Calculated volume per atom and degree of spin polarisation near the Fermi level of crystals of space group Cmmm

This table collects PBEsol results for the volume per atom and degree of spin polarisation near the Fermi level of 8 crystals of space group Cmmm. I performed the calculations with Quantum ESPRESSO 7.5.

```
crystal,volume per atom (Å³),degree of spin polarisation (%)
NbVSe4,21.1,16.2
FeCuCl4,20.0,7.4
Mn3Zn4Ag,13.4,54.9
Fe2PdPt,13.3,46.1
CoNiPt2,12.8,61.6
CrNiF4,11.5,50.5
CoNi3,10.4,77.4
VGeO4,9.6,91.8
```

As a rule, though not without exceptions, the crystals with a higher degree of spin polarisation near the Fermi level are those whose volume per atom is smaller. An exception: NbVSe4 has a higher degree of spin polarisation near the Fermi level than FeCuCl4 (16.2 % against 7.4 %), yet its volume per atom of 21.1 Å³ is larger than the 20.0 Å³ of FeCuCl4. NbVSe4 shows the largest volume per atom in the table, 21.1 Å³, while VGeO4 shows the smallest, 9.6 Å³. Among the crystals, 3 contain nickel. Their mean volume per atom is 11.6 Å³, compared with 15.5 Å³ for the others.